**Calculated maximum zone-centre phonon frequency without LO shift, minimum optical phonon frequency, density and volume per atom for crystals that contain germanium**

Values of maximum zone-centre phonon frequency without LO shift, minimum optical phonon frequency, density and volume per atom for 6 crystals that contain germanium are given below. They were computed with UPET using PET-OMAD-S.

```
crystal          max. phonon at Γ, no LO shift (cm⁻¹)  min. optical phonon at Γ (cm⁻¹)  density (g/cm³)  volume per atom (Å³)
Ta4Si3Ge (Cmmm)                                390.89                           -93.79            11.67                  15.7
Hf3Si2GeN8 (Pm)                                940.73                           -69.64             6.91                  13.3
La2CdGe (Amm2)                                 146.31                            44.04             6.79                  28.3
LaAlGe (P-6m2)                                 340.12                            36.40             5.76                  22.9
Si2GeSn (Pmm2)                                 448.08                            69.67             4.30                  23.9
Li3Ge (Fm-3m)                                  389.21                           221.52             2.64                  14.7
```

The highest density in the table is that of Ta4Si3Ge (11.67 g/cm³), the lowest that of Li3Ge (2.64 g/cm³). In most cases, the higher the minimum optical phonon frequency, the lower the density. La2CdGe departs from the tendency relative to LaAlGe: minimum optical phonon frequency 44.04 cm⁻¹ against 36.40 cm⁻¹, density 6.79 g/cm³ against 5.76 g/cm³. Its density is thus higher although its minimum optical phonon frequency is higher. The 3 crystals that contain silicon have a mean density of 7.63 g/cm³. For the others, the mean is 5.06 g/cm³. Negative values in the phonon frequency table denote imaginary frequencies. A structure with an imaginary frequency is not stable in the given form.